FLEUR MaX-R8.1 calculations with PBEsol give the density of states near the Fermi level and Fermi velocity of the 8 crystals of space group P-6m2 that contain antimony listed here. Before these calculations, each structure was relaxed with PBE. Unlike the other columns, the mean atomic mass is fixed by the formula alone.

| crystal | DOS within 0.2 eV of the Fermi level (states/eV per atom) | mean atomic mass (u) | mean Fermi velocity (×10⁵ m/s) |
|---|---|---|---|
| VWSb2 | 0.9 | 119.58 | 2.52 |
| WMoSb2 | 0.5 | 130.83 | 4.89 |
| Pd2BiSb | 0.5 | 135.90 | 7.81 |
| Ni2SbAs | 0.6 | 78.52 | 5.58 |
| TaWSb2 | 0.7 | 152.08 | 3.52 |
| GaIr2Sb | 0.4 | 143.98 | 7.26 |
| NbWSb2 | 0.7 | 130.07 | 3.32 |
| CrWSb2 | 0.7 | 119.84 | 2.82 |

The Fermi velocity is highest for Pd2BiSb, at 7.81 ×10⁵ m/s, and lowest for VWSb2, at 2.52 ×10⁵ m/s. Crystals with a higher density of states near the Fermi level mostly have a lower Fermi velocity. One departure: Pd2BiSb exceeds GaIr2Sb in density of states near the Fermi level (0.5 states/eV per atom against 0.4 states/eV per atom), while its Fermi velocity of 7.81 ×10⁵ m/s is higher than the 7.26 ×10⁵ m/s of GaIr2Sb. Crystals that contain tungsten (5 in total) average 3.41 ×10⁵ m/s in Fermi velocity, the others 6.88 ×10⁵ m/s.